The energy above the bulk, mean nearest-neighbour distance, layer spacing and minimum direct gap of sheets that contain selenium

For 10 sheets that contain selenium, the table shows the energy above the bulk, mean nearest-neighbour distance, layer spacing and minimum direct gap. These were obtained from optB88-vdW calculations in CP2K.

| crystal | form | energy above the bulk (J/m²) | mean nearest-neighbour distance (Å) | layer spacing (Å) | minimum direct gap (eV) |
|---|---|---|---|---|---|
| BiSbTe2Se | 3 layers | 0.36 | 3.0758 | 10.3007 | 0.41 |
| HfPtSe2S2 | 2 layers | 0.46 | 2.4962 | 5.9956 | 0.57 |
| ZrHfSe2S2 | 2 layers | 0.39 | 2.5977 | 6.0580 | 0.72 |
| PtSe2 | 3 layers | 0.45 | 2.5480 | 5.3421 | 0.74 |
| PtSnSe4 | 2 layers | 0.38 | 2.5949 | 5.8074 | 0.89 |
| GaIn3Se4 | 2 layers | 0.33 | 2.6205 | 8.3337 | 0.89 |
| PtSeS | 3 layers | 0.50 | 2.4729 | 5.3051 | 0.97 |
| Ge2SeS | 2 layers | 0.53 | 2.5145 | 5.5038 | 1.45 |
| HfSe2 | 4 layers | 0.41 | 2.6816 | 6.2350 | 1.47 |
| Mo2SeS3 | 2 layers | 0.42 | 2.4514 | 6.2564 | 1.54 |

The table shows an inverse link. A higher energy above the bulk mostly comes with a smaller layer spacing. Mo2SeS3 and PtSnSe4 go against this tendency. The energy above the bulk of Mo2SeS3 is higher, 0.42 J/m² against 0.38 J/m². Yet its layer spacing is larger, 6.2564 Å against 5.8074 Å. At the top of the range in layer spacing stands BiSbTe2Se, with 10.3007 Å. At the bottom stands PtSeS, with 5.3051 Å.